For 13 crystals of space group P6_3mc that contain carbon, the table gives the longitudinal speed of sound, bulk modulus, Poisson's ratio and lattice parameter a as calculated with PBEsol using VASP.

| crystal | longitudinal speed of sound (km/s) | bulk modulus (GPa) | Poisson's ratio | a (Å) |
|---|---|---|---|---|
| CuTeCN | 3.951 | 43 | 0.3498 | 4.27 |
| CuSeCN | 4.305 | 48 | 0.3590 | 3.99 |
| TaGaC2 | 5.375 | 163 | 0.3299 | 3.44 |
| SnC | 6.102 | 135 | 0.2300 | 3.56 |
| NbGaC2 | 6.372 | 158 | 0.3362 | 3.44 |
| WSiC2 | 6.766 | 232 | 0.2898 | 3.09 |
| Si2PbC3 | 7.015 | 167 | 0.2190 | 3.28 |
| AlInCO | 7.033 | 165 | 0.2718 | 3.29 |
| MoSiC2 | 8.208 | 224 | 0.3012 | 3.09 |
| Si2SnC3 | 8.674 | 184 | 0.2075 | 3.24 |
| TiSiC2 | 8.903 | 188 | 0.3310 | 3.22 |
| TiSi2C3 | 9.486 | 199 | 0.3124 | 3.14 |
| Si2GeC3 | 10.251 | 210 | 0.1750 | 3.14 |

Where the lattice parameter a is larger, the longitudinal speed of sound is usually lower. Si2SnC3 has a larger lattice parameter a than WSiC2 (3.24 Å against 3.09 Å). Its longitudinal speed of sound, at 8.674 km/s, is nevertheless higher than the 6.766 km/s of WSiC2. At 10.251 km/s, the longitudinal speed of sound of Si2GeC3 is the highest in the table. That of CuTeCN, at 3.951 km/s, is the lowest.

The calculations do not establish that each of these crystals can be made, and some exist only on paper.